For each of 7 crystals of space group F-43m, the table gives minimum direct gap, density, formation energy and lattice parameter a. The values come from calculations with BLYP, carried out in SIESTA 5.4.2.

```
crystal    minimum direct gap (eV)  density (g/cm³)  formation energy (eV/atom)  a (Å)
TiSiO4                       4.148            1.805                     -2.9939  8.015
CsRbSiF6                     6.960            3.418                     -3.2480  8.881
CsRbGeF6                     5.583            3.625                     -2.8357  9.053
MgZnIn4O8                    1.265            5.760                     -1.7571  9.208
ZnIn4CdO8                    0.853            6.214                     -1.5252  9.351
MgZrAlIr                     1.272            7.960                     -0.7129  6.537
MgZrInIr                     1.083            9.199                     -0.4602  6.732
```

Where the minimum direct gap is larger, the formation energy is mostly lower. An exception is CsRbGeF6: its minimum direct gap is larger than that of TiSiO4 (5.583 eV against 4.148 eV), but its formation energy is higher (-2.8357 eV/atom against -2.9939 eV/atom). Among the 3 crystals that contain indium, the minimum direct gap averages 1.067 eV. The other crystals average 4.491 eV. The largest minimum direct gap in the table belongs to CsRbSiF6 (6.960 eV), the smallest minimum direct gap to ZnIn4CdO8 (0.853 eV).